Surface energy and mean nearest-neighbour distance in films with (100) faces that contain molybdenum, computed values

Calculated values only: surface energy and mean nearest-neighbour distance of 10 films with (100) faces that contain molybdenum, obtained with LAMMPS at the EAM level.

```
crystal,crystal structure,film,surface energy (J/m²),mean nearest-neighbour distance (Å)
TaMo2(100),Fmmm,6.3 Å,2.47,2.72
W4Mo(100),C2/m,19.3 Å,3.10,2.71
TaW2Mo2(100),C2/m,19.4 Å,2.92,2.71
W3Mo2(100),C2/m,19.2 Å,3.01,2.71
WMo4(100),C2/m,12.9 Å,2.45,2.69
W6Mo(100),C2/m,9.0 Å,3.03,2.68
WMo3(100),C2/m,4.4 Å,2.29,2.68
TiCu2Mo(100),Pmn2_1,8.8 Å,1.35,2.61
CoNiCuMo(100),I-4m2,7.2 Å,1.79,2.49
Ni3Mo(100),Pmmn,8.4 Å,1.69,2.45
```

The surface energy mostly follows the mean nearest-neighbour distance: the larger the one, the higher the other, with some exceptions. Compare TaMo2(100) with W6Mo(100). The mean nearest-neighbour distance of TaMo2(100) is 2.72 Å, that of W6Mo(100) 2.68 Å, and yet the surface energy of TaMo2(100) (2.47 J/m²) is lower than that of W6Mo(100) (3.03 J/m²). Of all entries, TaMo2(100) has the largest mean nearest-neighbour distance (2.72 Å) and Ni3Mo(100) the smallest (2.45 Å).